## Comparing mean nearest-neighbour distance, density and shear modulus in crystals that contain sulfur

Each row is one of 13 crystals that contain sulfur, with its mean nearest-neighbour distance, density and shear modulus as calculated with SevenNet-l3i5 in SevenNet.

| crystal | structure | mean nearest-neighbour distance (Å) | density (g/cm³) | shear modulus (GPa) |
|---|---|---|---|---|
| SnPb3Te3S | P4/mmm | 3.1055 | 7.310 | 20 |
| CdSn2S3 | P-3m1 | 2.8477 | 5.239 | 16 |
| Ge8Te3Se2S3 | C2/m | 2.6916 | 5.364 | 25 |
| Zn5Te4S | R3m | 2.5800 | 5.209 | 20 |
| Li2S | P6_3/mmc | 2.4867 | 1.776 | 11 |
| LaFeS3 | cubic perovskite | 2.4508 | 5.209 | 27 |
| Zn7HgSe4S4 | Pm | 2.4101 | 5.026 | 22 |
| Zn7HgS8 | Pm | 2.3716 | 4.511 | 26 |
| GaCuSeS | Cc | 2.3395 | 4.877 | 26 |
| HfSi3S8 | C2/m | 2.2887 | 3.755 | 37 |
| Ni2SbPS2 | P2_1 | 2.2740 | 5.776 | 31 |
| Sr2PtSO6 | C2/m | 1.9033 | 5.715 | 32 |
| SiGeS2O2 | C2 | 1.8646 | 2.773 | 22 |

Nothing in the table has a shear modulus above that of HfSi3S8, 37 GPa, or below that of Li2S, 11 GPa. There's a trend here: go to a higher shear modulus and the mean nearest-neighbour distance tends to be smaller. One exception is LaFeS3 against SiGeS2O2: LaFeS3 has the higher shear modulus (27 GPa against 22 GPa), yet its mean nearest-neighbour distance is larger, 2.4508 Å against 1.8646 Å. Next, SnPb3Te3S and Li2S give us one more exception. Even though SnPb3Te3S has the higher shear modulus (20 GPa, compared with 11 GPa for Li2S), the mean nearest-neighbour distance of SnPb3Te3S is larger, at 3.1055 Å against 2.4867 Å.